### Results for basal-plane lattice thermal conductivity at 300 K, maximum zone-centre phonon frequency without LO shift and Young's modulus of crystals of space group R-3m

In the table that follows, 10 crystals of space group R-3m are listed together with their basal-plane lattice thermal conductivity at 300 K, maximum zone-centre phonon frequency without LO shift and Young's modulus, as calculated with PBEsol in VASP.

| crystal | basal-plane lattice thermal conductivity at 300 K (W/(m K)) | max. phonon at Γ, no LO shift (cm⁻¹) | Young's modulus (GPa) |
|---|---|---|---|
| SiGe5N8 | 47.9 | 848.51 | 432.26 |
| ZnSiN2 | 16.1 | 722.11 | 325.47 |
| Mg2GaIn3O8 | 16.3 | 609.16 | 165.27 |
| InTlS2 | 1.4 | 268.44 | 65.79 |
| KBiS2 | 2.4 | 250.96 | 61.70 |
| RbBiS2 | 2.0 | 249.70 | 59.75 |
| TlBiS2 | 1.3 | 236.67 | 63.28 |
| Ca2AsBr | 1.8 | 235.12 | 52.90 |
| KYSe2 | 5.5 | 210.98 | 62.01 |
| RbLaSe2 | 2.9 | 163.61 | 50.02 |

Of all entries, the Young's modulus of SiGe5N8 is the highest, with 432.26 GPa. The Young's modulus of RbLaSe2 is the lowest, with 50.02 GPa. As a rule, though not without exceptions, the crystals with the higher maximum zone-centre phonon frequencies without LO shift are also those with the higher Young's moduli. The tendency does not hold for KBiS2 and TlBiS2. Here KBiS2 has the higher maximum zone-centre phonon frequency without LO shift (250.96 cm⁻¹, against 236.67 cm⁻¹ for TlBiS2), but its Young's modulus, 61.70 GPa, is lower than the 63.28 GPa found for TlBiS2. A similar exception is presented by RbBiS2 relative to KYSe2. The maximum zone-centre phonon frequency without LO shift of RbBiS2 is higher (249.70 cm⁻¹ against 210.98 cm⁻¹), while its Young's modulus is lower, with 59.75 GPa compared with 62.01 GPa.